**Table of formation energy, volume per atom and maximum atomic spin moment for crystals of space group Immm that contain iron**

The following table contains the calculated formation energy, volume per atom and maximum atomic spin moment for 9 crystals of space group Immm that contain iron. All values were obtained with PBE in VASP 6.6.1.

```
crystal,formation energy (eV/atom),volume per atom (Å³),max. spin moment of an atom (μB)
La12MgFe6,0.05,28.3,1.5
Fe2CoPt,-0.05,12.8,2.8
LuFe10Si2,-0.26,12.4,2.4
ZrGa6Fe6,-0.30,13.9,1.9
LuGa6Fe6,-0.31,14.1,1.9
HfNb2Ga6Fe3,-0.32,15.1,1.7
Fe2MoB4,-0.40,8.3,0.8
HfFeGe2,-0.45,15.4,1.3
Zr3Fe4Si4,-0.70,14.4,1.1
```

The formation energy tended to be higher where the maximum atomic spin moment was larger, with some exceptions. The trend was broken by ZrGa6Fe6 and La12MgFe6: although the maximum atomic spin moment was larger for ZrGa6Fe6 (1.9 μB) than for La12MgFe6 (1.5 μB), the formation energy of ZrGa6Fe6 was lower, at −0.30 eV/atom against 0.05 eV/atom.

With PBE, volumes usually come out slightly above measured values, and densities correspondingly slightly below.